The table covers 9 point defects in crystals that contain indium. For each one it lists the defect formation energy, maximum shift of a host atom and outward shift of the neighbours, as calculated in UPET 0.3.1 with PET-OMAD-S.

| crystal | crystal structure | defect | defect formation energy (eV) | max. shift of a host atom (Å) | mean outward shift of neighbours (Å) |
|---|---|---|---|---|---|
| YSc2InN4 | P2/m | In-on-Sc antisite (site 1 of 2), cell of 32 atoms | 4.69 | 0.084 | 0.06 |
| Ti4AlInC2 | P-6m2 | Ti-on-In antisite, −1.5% biaxial strain in the (0001) plane, cell of 32 atoms | 0.74 | 0.022 | 0.00 |
| In4P3N | P-43m | P-on-In antisite, cell of 32 atoms | 1.32 | 0.343 | -0.04 |
| In6SbAs2P3 | P-4m2 | As-on-In antisite (site 1 of 3), cell of 24 atoms | 1.67 | 0.072 | -0.06 |
| Al2GaInN4 | Pm | Al-on-In antisite, cell of 32 atoms | -3.16 | 0.208 | -0.20 |
| Ga3In4AsP6 | Cm | In vacancy (site 2 of 4), cell of 27 atoms | 4.03 | 0.309 | -0.21 |
| AlInP2 | P-4m2 | P-on-In antisite, cell of 32 atoms | 1.83 | 0.244 | -0.24 |
| CaAl2InAs | P3m1 | Al vacancy (4-fold site), cell of 29 atoms | -0.39 | 0.588 | -0.38 |
| In2SbAs | P-4m2 | As vacancy, cell of 31 atoms | 2.16 | 0.593 | -0.40 |

In most cases, going to a crystal with a larger maximum shift of a host atom brings a smaller outward shift of the neighbours. A counterexample is the P-on-In antisite in In4P3N, which has a larger maximum shift of a host atom than the Al-on-In antisite in Al2GaInN4 (0.343 Å against 0.208 Å) and still an outward shift of the neighbours that is larger (-0.04 Å against -0.20 Å). The largest maximum shift of a host atom in the table belongs to the As vacancy in In2SbAs, at 0.593 Å, and the smallest to the Ti-on-In antisite in Ti4AlInC2, at 0.022 Å.

All defects here are neutral. Their energies refer to atoms exchanged with the pure elements.